### Table of maximum atomic spin moments for crystals that contain yttrium

Using VASP and r2SCAN, the maximum atomic spin moments were calculated for 7 crystals that contain yttrium, as listed in the table below. The structures used here come from an earlier relaxation with PBE+U. The mean atomic mass needs no calculation, since the formula alone fixes it. These results do not settle whether each crystal can be made in practice, and some of the crystals are purely hypothetical.

\begin{tabular}{lrrr}
\hline
crystal & structure & mean atomic mass (u) & max. spin moment of an atom (μB) \\
\hline
BaYCr2O6 & P-1 & 43 & 2.7 \\
YVO3 & Pnma & 38 & 1.7 \\
Y2CrSbO7 & Imma & 42 & 2.9 \\
Y2Mn3Sb3O14 & C2/m & 42 & 4.6 \\
Lu2YFe3O9 & Cmc2\_1 & 50 & 4.0 \\
LaYNi2O6 & Pmc2\_1 & 44 & 1.0 \\
Ba2Y2Ni4O11 & Cmmm & 45 & 1.1 \\
\hline
\end{tabular}

The maximum atomic spin moment ranges from 1.0 μB for LaYNi2O6 up to 4.6 μB for Y2Mn3Sb3O14. The maximum atomic spin moment and the mean atomic mass vary largely independently of each other across the table.